**Computed mean nearest-neighbour distance and transverse speed of sound for crystals of four elements**

Using UPET 0.3.1 at the PET-OMAD-S level, I obtained the mean nearest-neighbour distance and transverse speed of sound of 7 crystals of four elements, as listed below.

```
crystal,structure,mean nearest-neighbour distance (Å),transverse speed of sound (km/s)
TiNb2CN2,P3m1,2.158,4.367
AgSbSeS,R3m,2.735,1.787
SrZrB4C4,P4/m,1.749,5.308
Ga2CuPS2,I-4m2,2.296,2.896
BaCuSF,P4/nmm,2.493,2.330
Ca2YInTe5,P2_1,2.949,1.690
Hf4Ni4GeSn3,P-43m,2.574,2.587
```

Crystals with a higher transverse speed of sound mostly have a smaller mean nearest-neighbour distance. I note an exception in Hf4Ni4GeSn3 and BaCuSF: Hf4Ni4GeSn3 has the higher transverse speed of sound (2.587 km/s, against 2.330 km/s for BaCuSF), while its mean nearest-neighbour distance of 2.574 Å is larger than the 2.493 Å of BaCuSF. The transverse speed of sound ranges from 1.690 km/s for Ca2YInTe5 up to 5.308 km/s for SrZrB4C4. Split into two groups, the table gives a mean transverse speed of sound of 2.338 km/s for the 3 crystals that contain sulfur and 3.488 km/s for all others.